The table lists 10 point defects in crystals that contain indium with their distance to the site's neighbours and maximum gap near the Fermi level. All values were calculated with PBEsol in VASP 6.6.1.

<table>
<tr><th>crystal</th><th>crystal structure</th><th>defect</th><th>mean distance to neighbours (Å)</th><th>max. gap near the Fermi level (eV)</th></tr>
<tr><td>AlInAs2</td><td>R3m</td><td>12.5% Cd</td><td>2.592</td><td>0.3</td></tr>
<tr><td>YScInN3</td><td>P-3m1</td><td>S-doped, cell of 36 atoms</td><td>2.541</td><td>1.1</td></tr>
<tr><td>AlInP2</td><td>P-4m2</td><td>10% Sn</td><td>2.538</td><td>1.4</td></tr>
<tr><td>AlInAsP</td><td>R3m</td><td>Si-doped, +3% biaxial strain in the (0001) plane, cell of 28 atoms</td><td>2.530</td><td>0.8</td></tr>
<tr><td>Cs2InAgCl6</td><td>Fm-3m</td><td>Zn-doped, cell of 40 atoms</td><td>2.501</td><td>0.8</td></tr>
<tr><td>Sc2AlIn3N6</td><td>P3m1</td><td>Zr-doped, cell of 36 atoms</td><td>2.230</td><td>0.8</td></tr>
<tr><td>Y2ScInN4</td><td>I-4m2</td><td>Si-doped, cell of 32 atoms</td><td>2.207</td><td>0.9</td></tr>
<tr><td>GaInN2</td><td>Cm</td><td>16.7% Cd</td><td>2.204</td><td>0.2</td></tr>
<tr><td>AlInCdO4</td><td>Imma</td><td>Ga-doped, cell of 28 atoms</td><td>1.957</td><td>1.4</td></tr>
<tr><td>GaIn3O6</td><td>R3</td><td>Ge-doped, cell of 40 atoms</td><td>1.955</td><td>1.1</td></tr>
</table>

For these crystals, the maximum gap near the Fermi level and the distance to the site's neighbours appear to be unrelated. The distance to the site's neighbours reaches its maximum for AlInAs2 with 12.5% Cd and its minimum for Ge-doped GaIn3O6. The two values are 2.592 Å and 1.955 Å.